## Crystals that contain nitrogen compared by mean nearest-neighbour distance, density, minimum direct gap and effective electron mass

The table below lists the mean nearest-neighbour distance, density, minimum direct gap and effective electron mass of 9 crystals that contain nitrogen, all calculated with PBE in GPAW 26.7.0.

```
crystal	structure	mean nearest-neighbour distance (Å)	density (g/cm³)	minimum direct gap (eV)	electron mass (mₑ)
SiC5N8	I-4	1.38	3.149	1.2	0.72
KSbN2O8	R-3	1.55	3.558	2.4	0.87
ScBN2	R3m	1.71	3.450	2.6	1.37
InBN2	R3m	1.71	5.958	0.8	0.16
InB3N4	P-43m	1.72	5.180	3.4	0.89
Si4GePbN8	I-4	1.78	5.309	1.9	0.36
ZnSiN2	P2_1/c	1.82	4.512	3.2	0.32
Hf3N4	Fd-3m	2.12	10.435	1.1	0.27
YScGaN3	P3m1	2.26	5.699	1.9	0.37
```

The largest mean nearest-neighbour distance in the table belongs to YScGaN3, at 2.26 Å, and the smallest to SiC5N8, at 1.38 Å. The density and the mean nearest-neighbour distance tend to rise together: a higher density mostly goes with a larger mean nearest-neighbour distance. One case running against this is InBN2, whose density (5.958 g/cm³) exceeds that of ZnSiN2 (4.512 g/cm³) while its mean nearest-neighbour distance (1.71 Å) is smaller than that of ZnSiN2 (1.82 Å). As a rule, PBE yields slightly larger volumes than measurement, and correspondingly slightly lower densities.